Below are the mean nearest-neighbour distance, surface energy and work function of 21 films that contain silicon. They come from r2SCAN calculations in the unnamed plane-wave code.

```
crystal             crystal structure    film  mean nearest-neighbour distance (Å)  surface energy (J/m²)  work function (eV)
MoSiC2(11-20)                  P6_3mc   4.6 Å                                 1.86                  1.867                4.72
Si3C(11-20)                       R3m   8.5 Å                                 1.99                  1.025                4.85
Co2PtSi6(001)                    Immm   5.8 Å                                 2.27                  1.887                4.94
CoSi2(111)                   fluorite  15.5 Å                                 2.29                  1.687                5.25
NiRuSi2(100)                   Pmn2_1   7.5 Å                                 2.30                  2.162                4.67
NiSi2(110)                   fluorite   5.8 Å                                 2.31                  1.423                5.06
NiPtSi2(010)                   Pmc2_1  22.9 Å                                 2.32                  2.188                4.71
NiPdSiGe(100)                  Pmn2_1  10.3 Å                                 2.33                  1.473                4.64
PdSi(100)                        Pnma  11.1 Å                                 2.41                  1.667                4.88
TiNbSi4(010)                     Amm2   3.5 Å                                 2.43                  2.124                4.71
Si3Ge6SnPb2(10-10)               P31m   6.2 Å                                 2.44                  0.608                4.11
TiSi(010)                        Pnma   7.3 Å                                 2.44                  2.007                3.96
YCu2Si2(100)                   I4/mmm   7.9 Å                                 2.46                  1.777                4.18
LaCoSi(100)                    P4/nmm   6.0 Å                                 2.47                  1.304                2.84
TiPtSi(010)                      Pnma   3.8 Å                                 2.50                  2.241                4.47
W2MoSi6(001)                     C222   6.6 Å                                 2.51                  2.180                4.15
TiTaSi2Ge2(100)                    C2  10.6 Å                                 2.56                  1.788                4.33
TaWSi4(010)                      Cmmm  15.9 Å                                 2.57                  2.293                4.28
TiSi2(010)                       Immm   8.5 Å                                 2.59                  1.861                4.38
SrSi2(001)                     P4_132   4.9 Å                                 2.61                  0.899                3.31
Na2CdSi(110)                    F-43m   9.9 Å                                 2.80                  0.436                2.65
```

The mean nearest-neighbour distance largely runs against the work function. Crystals with a larger work function mostly show a smaller mean nearest-neighbour distance. Compare TiSi2(010) with TiSi(010). The work function of TiSi2(010) is larger, at 4.38 eV against 3.96 eV. But its mean nearest-neighbour distance is larger, at 2.59 Å against 2.44 Å. Na2CdSi(110) has the largest mean nearest-neighbour distance, 2.80 Å. MoSiC2(11-20) has the smallest mean nearest-neighbour distance, 1.86 Å.